Here we give the formation energy and mean nearest-neighbour distance for 10 crystals that contain boron. These are calculated values, obtained with LDA in CP2K.

| crystal | formation energy (eV/atom) | mean nearest-neighbour distance (Å) |
|---|---|---|
| Al3B3SbN5 (Cm) | -0.7237 | 1.6348 |
| AlB5P2N4 (P3m1) | -0.4414 | 1.6431 |
| AlBAsN (R3m) | -0.7522 | 1.7770 |
| Al2GaB3P3N3 (P-62m) | -0.4579 | 1.8120 |
| ScBN2 (P-3m1) | -0.4869 | 1.8141 |
| SnB3 (R-3m) | 0.5684 | 1.8788 |
| GaBP2 (P3m1) | -0.1720 | 2.0621 |
| InB6Sb5P2 (R3m) | 0.2414 | 2.1675 |
| InBAsP (Pmm2) | 0.1225 | 2.1820 |
| In2B4Sb5N (P3m1) | 0.4872 | 2.2131 |

AlBAsN and SnB3 mark the lower and upper limits of the formation energy, with -0.7522 eV/atom and 0.5684 eV/atom respectively. On the whole, the higher the formation energy, the larger the mean nearest-neighbour distance.

The rule does not hold for every pair. Although SnB3 has the higher formation energy (0.5684 eV/atom, compared with 0.1225 eV/atom for InBAsP), its mean nearest-neighbour distance of 1.8788 Å is smaller than the 2.1820 Å of InBAsP. Mean formation energy: -0.5938 eV/atom for the 4 crystals that contain aluminium, 0.1268 eV/atom for all others.